Below are the maximum atomic spin moment, density and mean nearest-neighbour distance of 8 crystals that contain iron. They were calculated with Quantum ESPRESSO 7.5, using LDA. Unlike the other columns, the mean atomic mass was obtained from the formula alone.

| crystal | structure | max. spin moment of an atom (μB) | density (g/cm³) | mean nearest-neighbour distance (Å) | mean atomic mass (u) |
|---|---|---|---|---|---|
| Fe2Co2Pt | I4mm | 2.64 | 12.3 | 2.418 | 84.9 |
| Fe2CoNi2Pd3 | Pmmm | 2.91 | 10.5 | 2.504 | 75.9 |
| Fe2Co2NiPd | Cm | 2.61 | 9.8 | 2.429 | 65.8 |
| Fe7Co | Im-3m | 2.29 | 8.9 | 2.390 | 56.2 |
| FeCoB | Ima2 | 1.73 | 8.4 | 2.084 | 41.9 |
| BaFe2Te3 | Cmcm | 2.15 | 6.7 | 2.643 | 105.3 |
| SrFeO3 | cubic perovskite | 2.55 | 6.0 | 2.028 | 38.3 |
| Na3FeO4 | Pmn2_1 | 1.92 | 3.3 | 1.917 | 23.6 |

- Crystals with a higher density mostly had a larger maximum atomic spin moment as well.
- Against this tendency, the maximum atomic spin moment of FeCoB (1.73 μB) was smaller than that of SrFeO3 (2.55 μB), even though its density was higher (8.4 g/cm³ against 6.0 g/cm³).
- Fe2CoNi2Pd3 had the largest maximum atomic spin moment in the table (2.91 μB), and FeCoB had the smallest maximum atomic spin moment (1.73 μB).